All values in this table were calculated with PBE+D3(BJ), using VASP. It covers the mean nearest-neighbour distance, density and formation energy of 7 crystals of four elements.

| crystal | structure | mean nearest-neighbour distance (Å) | density (g/cm³) | formation energy (eV/atom) |
|---|---|---|---|---|
| MgCuPCl | R3m | 2.365 | 3.41 | -0.6741 |
| MgZnAsI | P3m1 | 2.557 | 4.25 | -0.5219 |
| BiSb3Se2S4 | Cm | 2.737 | 5.73 | -0.3533 |
| K4PbCS | R3m | 2.808 | 2.77 | 0.0075 |
| Bi4TeSe3S2 | Cm | 2.866 | 7.42 | -0.3563 |
| In2BiSbTe6 | R3m | 2.996 | 7.01 | -0.2059 |
| TaBi2SbI2 | P-6m2 | 3.074 | 9.48 | 0.1224 |

The mean nearest-neighbour distance was largest for TaBi2SbI2 (3.074 Å) and smallest for MgCuPCl (2.365 Å). As a rule, where the mean nearest-neighbour distance was larger, the formation energy was higher too. Bi4TeSe3S2 and BiSb3Se2S4 went against this trend. Bi4TeSe3S2 had the larger mean nearest-neighbour distance of the two (2.866 Å against 2.737 Å), yet its formation energy was lower: -0.3563 eV/atom against -0.3533 eV/atom.